Calculated values of change in volume per atom and maximum atomic spin moment for point defects in crystals that contain yttrium

This table holds calculated values, not measured ones: the change in volume per atom and maximum atomic spin moment of 7 point defects in crystals that contain yttrium, obtained with PBEsol in VASP.

| crystal | crystal structure | defect | change in volume (%) | max. spin moment of an atom (μB) |
|---|---|---|---|---|
| Y2TaNbO8 | P2 | 12.5% N | 1.6 | 0.416 |
| YCo5 | P6/mmm | 10% Ni | -0.1 | 1.448 |
| LuYF6 | P2/m | Hf-doped, cell of 32 atoms | -1.6 | 0.680 |
| Y3TiO6 | P-62m | 16.7% P | 10.7 | 0.000 |
| CaY2Te2Se2 | P2/m | As-doped, cell of 28 atoms | 0.3 | 0.257 |
| YScIn2N4 | Pm | 6.25% C | 0.7 | 0.200 |
| YTaO4 | P2/c | As-doped, cell of 24 atoms | 5.6 | 0.291 |

Of all the crystals here, Y3TiO6 with 16.7% P has the largest change in volume per atom (10.7 %), while Hf-doped LuYF6 has the smallest (-1.6 %). A larger change in volume per atom usually goes with a smaller maximum atomic spin moment here. The tendency does not hold for Y2TaNbO8 with 12.5% N and As-doped CaY2Te2Se2. The change in volume per atom of Y2TaNbO8 with 12.5% N is 1.6 % and that of As-doped CaY2Te2Se2 is 0.3 %, but the maximum atomic spin moment of Y2TaNbO8 with 12.5% N, 0.416 μB, is larger than the 0.257 μB of As-doped CaY2Te2Se2. Of the crystals in the table, 3 contain oxygen. Their mean change in volume per atom is 6.0 %, while the others average -0.2 %.